### Table of band gaps for crystals of space group I-42d

The following table gives calculated values for 12 crystals of space group I-42d: the band gaps, obtained with HSE06 in VASP. Before these calculations, the structures had been relaxed with PBEsol. The mean atomic mass is simply worked out from the formula, not obtained from the calculations.

| crystal | band gap (eV) | mean atomic mass (u) |
|---|---|---|
| Mg2GeO4 | 5.1 | 26 |
| SnS2 | 2.9 | 61 |
| ZrS2 | 2.8 | 52 |
| TiCdN2 | 2.8 | 47 |
| AlAgSe2 | 2.3 | 73 |
| Al2AsP | 2.2 | 40 |
| CdSiAs2 | 1.5 | 73 |
| AgInTe2 | 0.9 | 119 |
| ZnSnAs2 | 0.7 | 83 |
| CdGeAs2 | 0.5 | 84 |
| CdSnAs2 | 0.3 | 95 |
| TlCuSe2 | 0.0 | 106 |

As a tendency, a higher mean atomic mass goes with a smaller band gap. A few crystals may depart from it. An exception can be seen in SnS2 and Al2AsP. With a mean atomic mass of 61 u against 40 u, SnS2 has the higher mean atomic mass, and still its band gap is larger: 2.9 eV against 2.2 eV for Al2AsP. Consider CdSiAs2 1.5 eV, CdGeAs2 0.5 eV, CdSnAs2 0.3 eV. Replacing one element with the next one down its group lowers the band gap at every step.